**Calculated Grüneisen parameter, formation energy and mean nearest-neighbour distance of crystals of space group I4mm**

In this example we look at 14 crystals of space group I4mm. For each of them the table gives the Grüneisen parameter, formation energy and mean nearest-neighbour distance, all calculated with PBEsol using VASP 6.6.1. We should add that calculations alone do not show whether all of these crystals can be made. Several of them are so far purely theoretical.

```
crystal     Grüneisen parameter at 300 K  formation energy (eV/atom)  mean nearest-neighbour distance (Å)
Hf2NbCN2                            2.18                     −1.4631                               2.2171
HfTaNbC3                            1.98                     −0.7887                               2.2267
ZrHf2C2N                            1.64                     −1.3630                               2.2728
ZrIrSi3                             2.77                     −0.6002                               2.4308
CaIrSi3                             1.50                     −0.6847                               2.4971
LaIrSi3                             1.51                     −0.9201                               2.5256
TiAlCu                              1.67                     −0.2980                               2.5878
MoSiGe                              1.76                     −0.3954                               2.6168
WSiGe                               1.79                     −0.2114                               2.6286
Sr4H4Br3Cl                          1.61                     −1.5382                               2.6937
K4Li4TeS3                           1.40                     −1.1832                               2.7650
K4Li4Te3S                           1.38                     −1.0990                               2.8841
K4Mg4SbP3                           1.20                     −0.6243                               2.9092
K4Mg4Sb3P                           1.20                     −0.5938                               3.0059
```

Among the crystals listed, 4 contain potassium. Their Grüneisen parameter averages 1.29, compared with 1.84 for the others. In most cases, the crystal with the larger Grüneisen parameter of a pair is also the one whose mean nearest-neighbour distance is smaller, so one property tends to fall as the other rises. We should not expect the rule to hold for every pair. For WSiGe and CaIrSi3, the Grüneisen parameter values are 1.79 and 1.50, so WSiGe has the larger one, but the mean nearest-neighbour distance values are 2.6286 Å and 2.4971 Å, and the mean nearest-neighbour distance of WSiGe is larger. Likewise, ZrIrSi3 and HfTaNbC3 do not follow the pattern. With 2.77, ZrIrSi3 has the larger Grüneisen parameter, compared with 1.98 for HfTaNbC3, and yet the mean nearest-neighbour distance of ZrIrSi3, which is 2.4308 Å, is larger than that of HfTaNbC3, which is 2.2267 Å.